Minimum direct gap and effective electron mass across crystals that contain tantalum

Using the unnamed code at the PBE+D3(BJ) level, we have calculated the minimum direct gap and effective electron mass of 7 crystals that contain tantalum, and the table below sets them side by side.

```
crystal,structure,minimum direct gap (eV),electron mass (mₑ)
TaSbC2,R3m,1.500,0.50
TaSbBr8,P2/m,0.430,0.51
TaBiC2,P6_3mc,1.225,0.55
Ta2Mo2O11,R-3m,2.673,0.71
TaAsBr8,P2/m,0.553,0.46
Ta2PtP3F3,Cm,0.645,0.52
TaSbF8,P2/m,2.619,1.12
```

The effective electron mass ranges from 0.46 mₑ for TaAsBr8 up to 1.12 mₑ for TaSbF8. The table suggests that the effective electron mass generally follows the minimum direct gap: crystals whose minimum direct gap is larger mostly have an effective electron mass that is larger too. The tendency does not hold for TaSbC2 and Ta2PtP3F3. With a larger minimum direct gap (1.500 eV against 0.645 eV), TaSbC2 still has a smaller effective electron mass (0.50 mₑ against 0.52 mₑ).